Table of volume per atom, band gap and bulk modulus for crystals that contain sulfur

This table gives calculated values of the volume per atom, band gap and bulk modulus for 8 crystals that contain sulfur, obtained with PBE in VASP 6.6.1. Unlike the calculated properties, the mean atomic mass requires nothing beyond the formula. These calculations say nothing about whether each crystal can be made. Some of the crystals exist only on paper.

```
crystal     structure  volume per atom (Å³)  band gap (eV)  bulk modulus (GPa)  mean atomic mass (u)
Li8Se3S         Pm-3m                  17.4          2.974               35.39                    27
MgZn2SeS2       I-4m2                  22.2          1.911               61.36                    50
ScAgS2            R3m                  21.1          1.232               67.51                    54
SrZrAg2S4        Cmm2                  22.7          1.143               41.19                    65
Ag4SeS           Amm2                  23.7          0.687               24.48                    90
Te5S3           Pm-3m                  26.8          0.000               59.81                    92
NiPt3S4          Pmmm                  18.3          0.000              121.35                    97
Cd4Hg2Se5S       P3m1                  29.5          0.000               45.19                   106
```

In most of the table, where the band gap is larger, the mean atomic mass is lower.